### Calculated density of states near the Fermi level and Fermi velocity of crystals of space group P-6m2

Using Quantum ESPRESSO at the PBE level, we have calculated the density of states near the Fermi level and Fermi velocity of 12 crystals of space group P-6m2. The results are collected in the table below. Structural relaxation was carried out beforehand at the PBEsol level. The mean atomic mass requires no calculation, as it is fixed by the chemical formula.

```
crystal,DOS within 0.2 eV of the Fermi level (states/eV per atom),mean Fermi velocity (×10⁵ m/s),mean atomic mass (u)
BaLu2Ta,1.3,2.71,167
CoRu2Mo,1.1,3.69,89
PtRu3,0.8,5.05,125
YZrHf2,0.9,2.69,134
TaNbC2,0.4,6.31,74
CaAlSi,0.3,6.63,32
BaLu2Hf,1.0,2.98,166
ZrWN2,0.4,6.14,76
BaLu2Ti,1.2,2.73,134
BaLu2Zr,1.2,2.59,145
InAu2Bi,0.3,10.32,179
ZnGeN2,0.2,3.17,42
```

Values of the Fermi velocity range from 2.59 ×10⁵ m/s for BaLu2Zr to 10.32 ×10⁵ m/s for InAu2Bi. In broad terms, the Fermi velocity tends to be lower where the density of states near the Fermi level is higher. TaNbC2 and ZnGeN2 run counter to this tendency. The density of states near the Fermi level of TaNbC2 (0.4 states/eV per atom) exceeds that of ZnGeN2 (0.2 states/eV per atom), whereas the Fermi velocity of TaNbC2 (6.31 ×10⁵ m/s) is higher than that of ZnGeN2 (3.17 ×10⁵ m/s). The series BaLu2Ti 2.73 ×10⁵ m/s, BaLu2Zr 2.59 ×10⁵ m/s, BaLu2Hf 2.98 ×10⁵ m/s differs only in one element, taken from successive rows of the same group, yet shows no monotonic trend in the Fermi velocity.